# Band gap and volume per atom for a set of crystals that contain oxygen

Listed below are 12 crystals that contain oxygen with their band gap and volume per atom. These are calculated values, obtained with r2SCAN in VASP. The column for mean atomic mass requires no calculation, since it follows from the formula.

```
crystal        structure  mean atomic mass (u)  band gap (eV)  volume per atom (Å³)
Mg3ZnO4             Cmmm                  25.3            4.2                  9.37
ScVO4               Cmcm                  26.6            3.4                 13.10
Y2GaInO6           P-6m2                  45.8            2.8                 13.31
Ba2ZrTiO6           Pmm2                  51.0            2.8                 14.00
RbLiTa2O6         P4/mmm                  55.0            2.6                 12.68
NiO                 R-3m                  37.3            2.3                  9.02
Ba2SrCaTi4O12       I4mm                  39.3            2.2                 12.33
Zn2SnO4             Cmmm                  44.8            1.3                 11.76
ScCuSn2O6           Amm2                  44.2            0.4                 13.07
La2AlBiO6         P4/mmm                  61.0            0.0                 14.11
Fe3SeO6               R3                  34.2            0.0                 11.14
Na2TiMoO6         P4/mmm                  28.6            0.0                 11.48
```

There is no evident connection between the mean atomic mass and the band gap among these crystals.